Results for crystals that contain chromium: density of states near the Fermi level, formation energy, density and mean nearest-neighbour distance

Calculations with PBE in VASP 6.6.1 gave the density of states near the Fermi level, formation energy, density and mean nearest-neighbour distance of 10 crystals that contain chromium. These values are collected in the table.

```
crystal,DOS within 0.2 eV of the Fermi level (states/eV per atom),formation energy (eV/atom),density (g/cm³),mean nearest-neighbour distance (Å)
Y2VCrO6 (P4/mmm),0.34,-2.605,5.58,2.0604
KYCr2O6 (P-6m2),0.43,-2.057,4.62,2.0615
CrHg2O4 (I4/mmm),0.33,-0.767,9.40,2.0786
CrMoN (P4/nmm),0.56,-0.267,8.36,2.0280
Cr2W3N5 (P-6m2),0.67,-0.244,12.57,2.1266
TaCr2 (cubic Laves),0.98,-0.113,11.38,2.5907
TiCrCo4 (F-43m),1.47,-0.064,7.70,2.4676
CrSi (CsCl type),1.11,-0.047,5.54,2.4982
Cr3Fe3Ge2 (P-6m2),0.86,0.011,8.06,2.4904
Cr2BiSb (P-6m2),0.58,0.259,8.27,2.7884
```

- In most pairs of crystals, the one with the higher formation energy also has the larger mean nearest-neighbour distance.
- CrMoN and KYCr2O6 break the tendency. With -0.267 eV/atom, the formation energy of CrMoN is higher than the -2.057 eV/atom of KYCr2O6. Its mean nearest-neighbour distance, 2.0280 Å, is smaller than the 2.0615 Å of KYCr2O6.
- 3 crystals in the table contain oxygen. Their mean formation energy is -1.810 eV/atom. The others average -0.066 eV/atom.